For this comparison I took 9 crystals that contain ruthenium and calculated their degree of spin polarisation near the Fermi level and maximum atomic spin moment with r2SCAN, using GPAW. Before these calculations, I had relaxed the crystal structures with PBE.

| crystal | degree of spin polarisation (%) | max. spin moment of an atom (μB) |
|---|---|---|
| MnGaPtRu (F-43m) | 78.7 | 3.67 |
| Co2CuRu (P-6m2) | 9.4 | 1.79 |
| LiTlRu2 (I4/mmm) | 19.7 | 1.60 |
| TiCoRuW (P4mm) | 20.6 | 1.50 |
| Sr2TiRuO6 (I4/m) | 100.0 | 1.46 |
| Sr2RuO4 (I4/mmm) | 88.2 | 1.44 |
| RuBC (P-6m2) | 28.9 | 1.35 |
| KLaRu2Se6 (P4/mmm) | 20.8 | 1.31 |
| YRu3SiSn (P-6m2) | 27.9 | 0.49 |

If I sort the table by degree of spin polarisation near the Fermi level, Sr2TiRuO6 comes out on top at 100.0 % and Co2CuRu at the bottom at 9.4 %. In this table I find no clear connection between the maximum atomic spin moment and the degree of spin polarisation near the Fermi level.